For 14 crystals of space group Cm that contain carbon the table gives volume per atom and formation energy. The numbers were calculated with PBEsol, run in the unnamed plane-wave code.

```
crystal      volume per atom (Å³)  formation energy (eV/atom)
TaVCN                       9.873                     -0.7405
TaW2CN2                    10.310                     -0.6619
Ti3W3C5                    10.817                     -0.5900
Hf3W3C5                    11.975                     -0.5381
Zr3W3C5                    12.248                     -0.5282
TiTa5Si3C3                 13.603                     -0.4577
HfTa5Si3C3                 13.928                     -0.4857
Si5Ge2C5                   15.579                      0.5480
Si5Ge3C2                   16.014                      0.2150
Si7C                       17.178                      0.1436
SiSn6C5                    18.143                      0.8794
CuAg2C3S3N3                19.784                      0.2413
SiPb6C5                    20.723                      1.1423
GeSn2C                     21.479                      0.6241
```

- The highest formation energy belongs to SiPb6C5, at 1.1423 eV/atom, and the lowest formation energy to TaVCN, at -0.7405 eV/atom.
- As the formation energy goes up, the volume per atom mostly goes up with it.
- Compare Si5Ge2C5 and Si7C. The formation energy of Si5Ge2C5 is higher (0.5480 eV/atom against 0.1436 eV/atom), but its volume per atom is smaller (15.579 Å³ against 17.178 Å³).
- Split the table: the 4 crystals that contain tantalum average -0.5865 eV/atom in formation energy, the remaining ones 0.2137 eV/atom.
- The series Ti3W3C5 -0.5900 eV/atom, Zr3W3C5 -0.5282 eV/atom, Hf3W3C5 -0.5381 eV/atom shows no steady rise or fall in formation energy down the group.